For 15 crystals of four elements we ran HSE06 calculations in VASP. The table shows the resulting band gaps. Structure relaxation was done beforehand, using r2SCAN. The mean atomic mass column is not computed by the method. It is fixed by the formula of each crystal.

```
crystal	structure	band gap (eV)	mean atomic mass (u)
NaLi2LaSb2	P-3m1	0.6	70
BaTiSO2	P4/mmm	1.5	50
Mg2TiSnO6	R3	4.9	31
Zr2HfSiC4	P3m1	1.7	55
Ba2PdPbO4	I4/mmm	0.0	82
GaTlTeS	Fmmm	0.0	108
AlGaIn2As4	P-42m	1.1	78
ZrNbWC3	P3m1	0.0	67
Cd4HgTe4Se	P1	1.1	124
PdPt3Te7Se	P1	0.0	139
Mg3ZnW4N8	C2/m	1.4	62
MgZnCd2S4	R3m	2.7	55
ScGaIn2N4	Cm	2.1	50
BaSrTe4O12	Amm2	3.2	52
Hg4PbTe4Se	R3m	0.2	160
```

The mean band gap is 3.0 eV for the 3 crystals that contain magnesium and 1.0 eV for all others. Crystals with a larger band gap tend to have a lower mean atomic mass, though not in every case. An example that breaks the pattern: Cd4HgTe4Se (band gap 1.1 eV, mean atomic mass 124 u) and ZrNbWC3 (band gap 0.0 eV, mean atomic mass 67 u). Although the band gap of Cd4HgTe4Se is larger, its mean atomic mass is higher. A further counterexample: MgZnCd2S4 has a larger band gap than BaTiSO2 (2.7 eV and 1.5 eV), yet the mean atomic mass of MgZnCd2S4 is higher, at 55 u against 50 u for BaTiSO2.